**Density and mean nearest-neighbour distance across crystals that contain hydrogen**

We calculated the density and mean nearest-neighbour distance of 10 crystals that contain hydrogen with SevenNet-0+D3(BJ), using SevenNet, and collect the values below. Unlike the other columns, the mean atomic mass comes from the formula and not from the calculations.

```
crystal   structure  density (g/cm³)  mean nearest-neighbour distance (Å)  mean atomic mass (u)
Cs3RbH4       Pm-3m              3.4                               3.1153                  61.0
SrGaGeH        P3m1              5.1                               2.1297                  57.7
CsRbH2       P4/mmm              3.1                               3.0808                  55.1
RbH       rock salt              2.7                               3.0013                  43.2
Mg2OsH6       Fm-3m              5.6                               1.8311                  27.2
GaH2N          P3m1              3.4                               1.2971                  21.4
MgCdH4O4       C2/m              3.8                               1.2187                  20.5
NaAsH4O5     P2_1/m              2.6                               1.3048                  16.5
H8C13O         P2/c              1.5                               1.1722                   8.2
AlH3           Pnnm              1.3                               1.6995                   7.5
```

Crystals with a higher mean atomic mass mostly have a larger mean nearest-neighbour distance as well. MgCdH4O4 and AlH3 go against this tendency. MgCdH4O4 has the higher mean atomic mass (20.5 u against 7.5 u), yet its mean nearest-neighbour distance, 1.2187 Å, is smaller than that of AlH3, 1.6995 Å. Of all entries, Cs3RbH4 has the largest mean nearest-neighbour distance, 3.1153 Å, and H8C13O the smallest, 1.1722 Å.